This table covers 11 crystals that contain germanium. Their formation energy and mean nearest-neighbour distance come from LDA calculations run in GPAW.

| crystal | structure | formation energy (eV/atom) | mean nearest-neighbour distance (Å) |
|---|---|---|---|
| Li2GeO3 | Cmc2_1 | -2.20 | 1.8038 |
| NiPtSiGe | Pmn2_1 | -0.52 | 2.3761 |
| SiGe4 | C2/m | 0.01 | 2.3970 |
| Ti3NbSi2Ge2 | Pmmm | -0.51 | 2.5742 |
| ScAuGe | P6_3mc | -0.84 | 2.6375 |
| LiGaGe | half-Heusler | -0.31 | 2.5520 |
| PtSiGe | half-Heusler | -0.04 | 2.5230 |
| NiPtGe2 | Pmc2_1 | -0.45 | 2.3721 |
| Ge7Sn | P3m1 | 0.04 | 2.4625 |
| Si5Ge2Pb5 | P3m1 | 0.24 | 2.5781 |
| Hf3Co3Si2Ge | P-6 | -0.84 | 2.4723 |

Across the table, the formation energy says little about the mean nearest-neighbour distance.